Below are maximum atomic spin moment, band gap and surface energy of 6 films with (100) faces that contain oxygen. They come from PBE calculations run in the unnamed plane-wave code.

<table>
<tr><th>crystal</th><th>crystal structure</th><th>film</th><th>max. spin moment of an atom (μB)</th><th>band gap (eV)</th><th>surface energy (J/m²)</th></tr>
<tr><td>TiVO4(100)</td><td>Pmn2_1</td><td>5.8 Å</td><td>0.8</td><td>0.000</td><td>0.9</td></tr>
<tr><td>TiNbO4(100)</td><td>P-42_1m</td><td>4.8 Å</td><td>0.3</td><td>0.000</td><td>0.8</td></tr>
<tr><td>GdScO3(100)</td><td>Pnma</td><td>11.5 Å</td><td>6.8</td><td>2.964</td><td>1.1</td></tr>
<tr><td>VTeO(100)</td><td>Cmmm</td><td>6.4 Å</td><td>1.2</td><td>0.000</td><td>0.1</td></tr>
<tr><td>GaCoAgO3(100)</td><td>Pmn2_1</td><td>6.0 Å</td><td>2.4</td><td>0.000</td><td>0.4</td></tr>
<tr><td>VO2(100)</td><td>C2/m</td><td>11.5 Å</td><td>1.1</td><td>0.000</td><td>0.7</td></tr>
</table>

Where the surface energy is higher, the band gap is usually larger too. Of all entries, GdScO3(100) has the highest surface energy (1.1 J/m²). VTeO(100) has the lowest (0.1 J/m²).